## Net spin moment per atom, density and volume per atom of crystals that contain iron

We calculated the net spin moment per atom, density and volume per atom of 9 crystals that contain iron with LDA. The calculations were run in the unnamed plane-wave code. The results are in the table. The mean atomic mass is fixed by the formula. The calculations do not change it.

| crystal | structure | net moment per atom (μB) | density (g/cm³) | volume per atom (Å³) | mean atomic mass (u) |
|---|---|---|---|---|---|
| TiFe2 | P6_3/mmc | 0.3 | 7.701 | 11.468 | 53.2 |
| FeCu3S4 | P-43m | 0.4 | 4.491 | 17.318 | 46.8 |
| FeCu3Se2S2 | Cmm2 | 0.4 | 5.349 | 18.181 | 58.6 |
| Sr3ZnFe2O6 | P4/mmm | 0.4 | 5.952 | 12.460 | 44.7 |
| BaLaFe2O6 | Fm-3m | 0.6 | 7.305 | 11.001 | 48.4 |
| ZnFeCo2 | Heusler | 1.1 | 9.338 | 10.629 | 59.8 |
| FeCo2Ni | P4/mmm | 1.5 | 9.498 | 10.158 | 58.1 |
| Fe3CoNiPt | P3m1 | 1.6 | 11.757 | 11.305 | 80.0 |
| Fe5Co4Ni | P4/mmm | 2.0 | 9.016 | 10.565 | 57.4 |

There is a trend in the table. Crystals with a higher density tend to have a smaller volume per atom. Compare Fe3CoNiPt with Fe5Co4Ni. The density is higher for Fe3CoNiPt (11.757 g/cm³) than for Fe5Co4Ni (9.016 g/cm³). But the volume per atom of Fe3CoNiPt (11.305 Å³) is larger than that of Fe5Co4Ni (10.565 Å³). For Fe3CoNiPt the mean atomic mass is 80.0 u. For Fe5Co4Ni it is only 57.4 u. This difference makes Fe3CoNiPt denser, even though its volume per atom is larger. Of all the crystals, FeCu3Se2S2 has the largest volume per atom (18.181 Å³). FeCo2Ni has the smallest volume per atom (10.158 Å³).